Crystals that contain ruthenium, computed shear modulus and density of states near the Fermi level

For 12 crystals that contain ruthenium, the shear modulus and density of states near the Fermi level were calculated with PBE using Quantum ESPRESSO 7.5. The results are collected in the following table. The mean atomic mass is not a product of the calculations. It is fixed by the chemical formula.

```
crystal,structure,shear modulus (GPa),mean atomic mass (u),DOS within 0.2 eV of the Fermi level (states/eV per atom)
RuO2,rutile,98.8,44,0.596
Al2NiRu,P4/mmm,100.4,53,0.351
Al2NiRu,Heusler,85.0,53,0.411
AlRu,CsCl type,107.7,64,0.814
Al4RhRu3,Im-3m,105.1,64,0.711
ScRu3C,Pm-3m,141.3,72,0.683
TiRu,CsCl type,108.3,74,0.256
TaRuC2,P4/mmm,116.4,77,0.658
Ru3GaC,Pm-3m,124.5,77,0.965
ZrRu3C,Pm-3m,160.2,81,0.310
TaRu3,Cu3Au type,130.8,121,1.147
IrRu,P4/mmm,225.6,147,0.938
```

The shear modulus ranges from 85.0 GPa for Al2NiRu (Heusler) to 225.6 GPa for IrRu. There is a general tendency for the mean atomic mass to be higher in crystals whose shear modulus is higher.

The tendency does not hold for ScRu3C and TaRuC2. Although the shear modulus of ScRu3C is higher (141.3 GPa, compared with 116.4 GPa), its mean atomic mass of 72 u is lower than the 77 u of TaRuC2. Taking the 4 crystals that contain aluminium as a group gives a mean shear modulus of 99.5 GPa, compared with 138.2 GPa for the rest of the table.